### Density, mean nearest-neighbour distance and density of states near the Fermi level across crystals of space group I4/mcm

Using Quantum ESPRESSO 7.5 with PBEsol, the density, mean nearest-neighbour distance and density of states near the Fermi level were calculated for 11 crystals of space group I4/mcm, and the results are collected below. Mean atomic mass is included as a quantity fixed by the formula, independent of the calculations.

```
crystal  mean atomic mass (u)  density (g/cm³)  mean nearest-neighbour distance (Å)  DOS within 0.2 eV of the Fermi level (states/eV per atom)
SrNbO3                  45.70            5.882                               2.1459                                                        0.3
Sc2Fe                   48.59            4.535                               2.6683                                                        1.1
RuPbO3                  71.25            9.808                               2.0940                                                        0.6
Zr2Ni                   80.38            7.538                               2.6761                                                        1.0
Na2Au                   80.98            5.470                               2.9499                                                        0.3
NiMo2                   83.53           10.122                               2.4758                                                        1.0
CoSn2                   98.78            9.274                               2.6996                                                        0.5
Ta2Be                  123.64           14.221                               2.5075                                                        0.7
Hf2Ni                  138.56           13.319                               2.6578                                                        1.0
Ta2Rh                  154.94           15.409                               2.6460                                                        0.7
PdPb2                  173.61           12.605                               2.9393                                                        0.5
```

The table shows a tendency for mean atomic mass and density to increase together: where the mean atomic mass is higher, the density is mostly higher. Na2Au and RuPbO3 run against this tendency. The mean atomic mass of Na2Au is higher (80.98 u against 71.25 u), yet its density is lower (5.470 g/cm³ against 9.808 g/cm³).

In comparison with RuPbO3, the crystal Na2Au has heavier atoms yet a lower density. The reason is the volume per atom: 24.584 Å³ for Na2Au and 12.063 Å³ for RuPbO3. A further exception concerns PdPb2 and Ta2Be. PdPb2 has the higher mean atomic mass (173.61 u against 123.64 u), yet its density (12.605 g/cm³) is lower than that of Ta2Be (14.221 g/cm³). The lower density of PdPb2 relative to Ta2Be arises despite its heavier atoms. The explanation lies wholly in the space each atom occupies: 22.871 Å³ for PdPb2 and 14.436 Å³ for Ta2Be. Of all entries, the density is highest for Ta2Rh, at 15.409 g/cm³, and lowest for Sc2Fe, at 4.535 g/cm³.